## Mean nearest-neighbour distance and lattice parameter c of crystals with the wurtzite structure

Below are the mean nearest-neighbour distance and lattice parameter c of 15 crystals with the wurtzite structure. None of these values is measured: each was calculated with LAK, using VASP 6.6.1.

```
crystal	mean nearest-neighbour distance (Å)	c (Å)
InSb	2.90	7.7868
MgTe	2.82	7.5413
GaSb	2.71	7.2917
InAs	2.69	7.2018
SiSn	2.64	7.0937
MgSe	2.58	6.8565
GaAs	2.49	6.7022
MgS	2.45	6.4761
SiGe	2.42	6.5137
ZnS	2.36	6.3361
SnC	2.20	5.8893
InN	2.19	5.7849
GeC	2.00	5.3695
BP	1.97	5.3132
SiC	1.89	5.0578
```

On the whole, the lattice parameter c is larger where the mean nearest-neighbour distance is larger. The trend does not hold everywhere. Compare MgS and SiGe, with a mean nearest-neighbour distance of 2.45 Å and 2.42 Å respectively. Although MgS has the larger mean nearest-neighbour distance, its lattice parameter c of 6.4761 Å is smaller than the 6.5137 Å found for SiGe.

The largest mean nearest-neighbour distance here is that of InSb, 2.90 Å, and the smallest is found for SiC, 1.89 Å. The mean nearest-neighbour distance increases steadily along the series MgS 2.45 Å, MgSe 2.58 Å, MgTe 2.82 Å, in which a single element is replaced by the next one down its group.